Collected below are the effective electron mass, band gap and effective hole mass of 11 crystals of space group Amm2, obtained from mBJ calculations carried out with VASP. For the structures themselves, a prior relaxation with PBEsol was used. The mean atomic mass is not a calculated result. It follows directly from the chemical formula.

```json
[
  {"crystal": "Al4As3P", "electron mass (mₑ)": 0.34, "band gap (eV)": 2.043, "hole mass (mₑ)": 0.329, "mean atomic mass (u)": 45.46},
  {"crystal": "Mg3ZnS3O", "electron mass (mₑ)": 0.38, "band gap (eV)": 3.745, "hole mass (mₑ)": 0.660, "mean atomic mass (u)": 31.31},
  {"crystal": "Mg3ZnSO3", "electron mass (mₑ)": 0.37, "band gap (eV)": 3.015, "hole mass (mₑ)": 0.684, "mean atomic mass (u)": 27.29},
  {"crystal": "ZrHfSn2Pb4O12", "electron mass (mₑ)": 0.47, "band gap (eV)": 3.389, "hole mass (mₑ)": 0.754, "mean atomic mass (u)": 76.40},
  {"crystal": "Hf2TlSbO6", "electron mass (mₑ)": 0.43, "band gap (eV)": 3.577, "hole mass (mₑ)": 0.809, "mean atomic mass (u)": 77.91},
  {"crystal": "SrCaTi2O6", "electron mass (mₑ)": 0.85, "band gap (eV)": 3.064, "hole mass (mₑ)": 1.429, "mean atomic mass (u)": 31.94},
  {"crystal": "Cd2SeSO8", "electron mass (mₑ)": 0.59, "band gap (eV)": 5.054, "hole mass (mₑ)": 1.957, "mean atomic mass (u)": 38.65},
  {"crystal": "Ba2ScNbO6", "electron mass (mₑ)": 1.35, "band gap (eV)": 2.112, "hole mass (mₑ)": 1.957, "mean atomic mass (u)": 50.85},
  {"crystal": "Mg2SeSO8", "electron mass (mₑ)": 0.91, "band gap (eV)": 6.032, "hole mass (mₑ)": 2.622, "mean atomic mass (u)": 23.97},
  {"crystal": "TaSbO5", "electron mass (mₑ)": 0.54, "band gap (eV)": 2.469, "hole mass (mₑ)": 2.634, "mean atomic mass (u)": 54.67},
  {"crystal": "Na2CuAuO4", "electron mass (mₑ)": 1.74, "band gap (eV)": 1.585, "hole mass (mₑ)": 2.667, "mean atomic mass (u)": 46.31}
]
```

No crystal in the table exceeds Na2CuAuO4 in effective electron mass (1.74 mₑ), and none falls below Al4As3P (0.34 mₑ). The table shows a general tendency for the effective hole mass to rise with the effective electron mass, even if individual crystals depart from it. A comparison of Ba2ScNbO6 with TaSbO5 runs the other way. With 1.35 mₑ against 0.54 mₑ, the effective electron mass of Ba2ScNbO6 is larger, while its effective hole mass, 1.957 mₑ against 2.634 mₑ, is smaller.